### Crystals of space group P3m1 and their calculated maximum zone-centre phonon frequency without LO shift and volume per atom

The table below lists the maximum zone-centre phonon frequency without LO shift and volume per atom of 10 crystals of space group P3m1. All values were calculated with r2SCAN in the unnamed plane-wave code.

| crystal | max. phonon at Γ, no LO shift (cm⁻¹) | volume per atom (Å³) |
|---|---|---|
| AlGaIn4N6 | 768.4 | 14.0 |
| Be2CdHgS4 | 641.7 | 19.7 |
| MgHg3O4 | 598.7 | 15.9 |
| GaIn2As2N | 592.4 | 22.2 |
| Al5GaAs3P3 | 465.0 | 21.7 |
| Ga3AsP2 | 374.4 | 21.1 |
| Ga3SbP2 | 365.6 | 23.0 |
| Ga3BiP2 | 355.6 | 23.8 |
| Cd2TeS | 255.2 | 30.1 |
| Zn2TeSe | 208.9 | 25.6 |

The maximum zone-centre phonon frequency without LO shift and the volume per atom move mostly in opposite directions: a higher maximum zone-centre phonon frequency without LO shift usually goes with a smaller volume per atom. GaIn2As2N and Ga3AsP2 go against this tendency: GaIn2As2N has the higher maximum zone-centre phonon frequency without LO shift (592.4 cm⁻¹ against 374.4 cm⁻¹), yet its volume per atom is larger, 22.2 Å³ against 21.1 Å³. The maximum zone-centre phonon frequency without LO shift spans from 208.9 cm⁻¹ for Zn2TeSe to 768.4 cm⁻¹ for AlGaIn4N6. For Ga3AsP2 374.4 cm⁻¹, Ga3SbP2 365.6 cm⁻¹, Ga3BiP2 355.6 cm⁻¹, each step down the group brings a decrease in maximum zone-centre phonon frequency without LO shift.